A table of electron affinity, band gap and ionisation energy for films that contain zinc

Using PBE in CP2K, we obtained the electron affinity, band gap and ionisation energy of 11 films that contain zinc. The table shows them. The structures come from an earlier relaxation with LDA.

| crystal | crystal structure | film | electron affinity (eV) | band gap (eV) | ionisation energy (eV) |
|---|---|---|---|---|---|
| ScZnAlO4(11-20) | R3m | 4.8 Å | 2.609 | 3.0 | 5.64 |
| TiZnMoO6(010) | Cm | 3.7 Å | 4.521 | 2.9 | 7.39 |
| ZnS(11-20) | R3m | 7.5 Å | 3.297 | 2.8 | 6.10 |
| Zn3Cd2Se2S3(11-20) | R3m | 3.9 Å | 3.432 | 2.5 | 5.93 |
| Zn5Se2S3(11-20) | R3m | 7.6 Å | 3.406 | 2.5 | 5.88 |
| MgZnO2(010) | Cm | 8.1 Å | 3.524 | 2.1 | 5.66 |
| ZnSe(110) | zinc blende | 5.9 Å | 3.647 | 1.9 | 5.55 |
| MgZn2O3(11-20) | P3m1 | 8.0 Å | 3.833 | 1.8 | 5.59 |
| ZnCdTeSe(11-20) | R3m | 10.5 Å | 3.848 | 1.3 | 5.19 |
| ZnGeAs2(110) | I-42d | 4.0 Å | 4.329 | 1.0 | 5.36 |
| CaZn2Sb2(11-20) | P-3m1 | 8.7 Å | 3.228 | 0.7 | 3.93 |

The band gap largely follows the ionisation energy. Crystals with a higher ionisation energy mostly show a larger band gap. An exception is Zn3Cd2Se2S3(11-20). Its ionisation energy of 5.93 eV is higher than the 5.64 eV of ScZnAlO4(11-20). Its band gap of 2.5 eV is smaller than the 3.0 eV of ScZnAlO4(11-20). Compare ScZnAlO4(11-20) and MgZn2O3(11-20). Their ionisation energies, 5.64 eV and 5.59 eV, are almost equal. Their band gaps, 3.0 eV and 1.8 eV, are clearly different. The ionisation energy ranges from 3.93 eV for CaZn2Sb2(11-20) to 7.39 eV for TiZnMoO6(010).